**Maximum gap near the Fermi level and distance to the site's neighbours of point defects in crystals that contain carbon**

The maximum gap near the Fermi level and distance to the site's neighbours in the following table were computed in VASP 6.6.1 with r2SCAN, for 9 point defects in crystals that contain carbon.

```
crystal   crystal structure                      defect  max. gap near the Fermi level (eV)  mean distance to neighbours (Å)
SiCO4                I4_1md                    12.5% Ga                                3.95                             1.70
TiSiC2                 P3m1                     6.25% B                                0.54                             2.03
Si7SnC8                  Cm   N-doped, cell of 32 atoms                                1.26                             1.95
CaMgC2O6                R-3   B-doped, cell of 40 atoms                                5.35                             1.36
Ag2CO3               P2_1/m  Zn-doped, cell of 36 atoms                                0.66                             2.02
Si6SnC7                 R3m                     4.76% B                                0.25                             2.04
SiC3                   P3m1  As-doped, cell of 36 atoms                                1.47                             1.86
CuCSN                P6_3mc  Zn-doped, cell of 32 atoms                                1.45                             1.99
CoCO3                  R-3c                       25% B                                0.98                             1.37
```

Crystals with a larger maximum gap near the Fermi level mostly have a smaller distance to the site's neighbours. Compare As-doped SiC3 and CoCO3 with 25% B: the maximum gap near the Fermi level is larger for As-doped SiC3 (1.47 eV, against 0.98 eV), but the distance to the site's neighbours is larger (1.86 Å, against 1.37 Å). The maximum gap near the Fermi level ranges from 0.25 eV for Si6SnC7 with 4.76% B to 5.35 eV for B-doped CaMgC2O6.